The band gaps given here for 8 crystals of space group Cm are calculated values, obtained with r2SCAN+D4 in the unnamed plane-wave code. The crystal structures had previously been relaxed with r2SCAN. The mean atomic mass is not a result of the calculations but follows from the chemical formula.

```
crystal       mean atomic mass (u)  band gap (eV)
Ga7Sb4As3                    85.70            0.2
In5As4P                      90.48            0.3
AlIn5As6                     87.55            0.4
AlGa2In2P5                   55.09            1.8
Ba2CuAgO3                    70.58            1.9
CuAg2Se3C3N3                 49.52            2.0
Mg5HgSe2S4                   50.69            2.1
CuAg2C3S3N3                  37.79            2.4
```

A larger band gap is in general accompanied by a lower mean atomic mass. One departure is seen for In5As4P, whose band gap of 0.3 eV is larger than the 0.2 eV of Ga7Sb4As3, while its mean atomic mass of 90.48 u is higher than the 85.70 u of Ga7Sb4As3. Crystals that contain arsenic, 3 in number, average 0.3 eV in band gap, while the remaining crystals average 2.0 eV.